The table lists band gap and ionisation energy for 8 films that contain indium, calculated with RPBE in SIESTA 5.4.2. All geometries come from a prior relaxation with PBE.

| crystal | crystal structure | film | band gap (eV) | ionisation energy (eV) |
|---|---|---|---|---|
| In2SbAs(11-20) | R3m | 6.8 Å | 0.476 | 4.6 |
| In5AsP4(100) | Imm2 | 4.2 Å | 1.926 | 5.1 |
| In5As2P2N(11-20) | R3m | 6.2 Å | 0.654 | 4.7 |
| AlIn4As5(11-20) | R3m | 6.5 Å | 0.605 | 4.8 |
| GaInN2(110) | I-42d | 3.4 Å | 1.607 | 5.3 |
| Ga2InAs3(100) | I-4m2 | 8.3 Å | 1.103 | 4.7 |
| Ga2In3As2P3(100) | Imm2 | 4.1 Å | 1.383 | 5.0 |
| InN(10-10) | wurtzite | 9.3 Å | 0.490 | 4.9 |

Of all entries, GaInN2(110) reaches the highest ionisation energy (5.3 eV), while In2SbAs(11-20) has the lowest (4.6 eV). A higher ionisation energy tends to go with a larger band gap in this set. Compare InN(10-10) with Ga2InAs3(100): ionisation energy 4.9 eV and 4.7 eV, band gap 0.490 eV and 1.103 eV. Here the higher ionisation energy comes with the smaller band gap.